In this example we consider 14 crystals of three elements. For each of them the effective electron mass, minimum direct gap and effective hole mass were calculated at the PBE level using GPAW 26.7.0 with local orbitals, and the results are collected in the following table. These calculations start from crystal structures that had been relaxed with PBEsol.

```
crystal                electron mass (mₑ)  minimum direct gap (eV)  hole mass (mₑ)
GaBP2 (P-4m2)                       0.256                      0.8            0.25
NaBiTe2 (R3m)                       0.365                      1.2            0.29
Al4AsP3 (P-4m2)                     0.303                      1.5            0.32
Al3In2P5 (Imm2)                     0.337                      1.3            0.42
MgZn5O6 (Cm)                        0.188                      1.1            0.61
AgSbF4 (Cmmm)                       0.946                      1.5            1.02
ZrCoAs (half-Heusler)               2.242                      2.0            1.19
ZrCoSb (half-Heusler)               1.670                      1.7            1.23
AgPN2 (I-42d)                       0.618                      2.8            1.25
Si3CO8 (Cmmm)                       0.523                      2.0            1.37
ZrGeO4 (Cmmm)                       0.381                      1.2            1.51
HfGeO4 (Cmmm)                       0.356                      1.5            1.67
AlGa3O6 (Cm)                        0.267                      2.7            3.24
Li4GeO4 (P-1)                       0.613                      4.3            4.25
```

Of the crystals in the table, Li4GeO4 has the largest minimum direct gap, 4.3 eV, and GaBP2 has the smallest, 0.8 eV. Broadly speaking, the minimum direct gap increases with the effective hole mass in this set, so that a larger effective hole mass generally means a larger minimum direct gap. The tendency does not hold for every pair. Compare ZrGeO4 and ZrCoAs: ZrGeO4 has the larger effective hole mass (1.51 mₑ against 1.19 mₑ), while its minimum direct gap is smaller (1.2 eV against 2.0 eV).